# Results for crystals of space group Imm2: volume per atom, density of states near the Fermi level, density and formation energy

The following table gives 14 crystals of space group Imm2 together with their volume per atom, density of states near the Fermi level, density and formation energy, as obtained from PBEsol calculations run in Quantum ESPRESSO.

```
crystal,volume per atom (Å³),DOS within 0.2 eV of the Fermi level (states/eV per atom),density (g/cm³),formation energy (eV/atom)
CoNiRu,11.219,1.2,10.8,0.12
In3AsN2,18.831,0.1,6.6,0.03
IrRu3,13.476,0.8,15.3,-0.04
GaIn4Bi2P3,28.822,0.1,6.0,-0.04
NbMo,16.264,0.6,9.6,-0.10
TiMo3CN,11.970,0.5,8.4,-0.51
NbNiPt,14.158,0.7,13.6,-0.51
TiMo3N2,11.678,0.4,8.6,-0.76
ZrMoP2,15.934,0.3,6.5,-1.03
ZrVN2,10.339,0.6,6.8,-1.33
HfTiWN3,10.236,0.4,12.2,-1.34
HfVN2,10.160,0.6,10.5,-1.37
SrCaRu2O6,11.607,0.5,6.1,-1.89
ZrHfTiN3,10.907,0.4,9.1,-1.93
```

Of all the crystals in the table, IrRu3 has the highest density, at 15.3 g/cm³, and GaIn4Bi2P3 the lowest density, at 6.0 g/cm³. A higher density and a higher density of states near the Fermi level tend to go together in these crystals, even if not every crystal fits the pattern. One exception is worth pointing out: HfTiWN3 has a higher density than ZrVN2 (12.2 g/cm³ against 6.8 g/cm³), but its density of states near the Fermi level is lower, 0.4 states/eV per atom compared with 0.6 states/eV per atom. We see a further exception when TiMo3N2 is compared with SrCaRu2O6. Here TiMo3N2 has the higher density, 8.6 g/cm³ against 6.1 g/cm³ for SrCaRu2O6. Its density of states near the Fermi level, however, is lower: 0.4 states/eV per atom for TiMo3N2 and 0.5 states/eV per atom for SrCaRu2O6.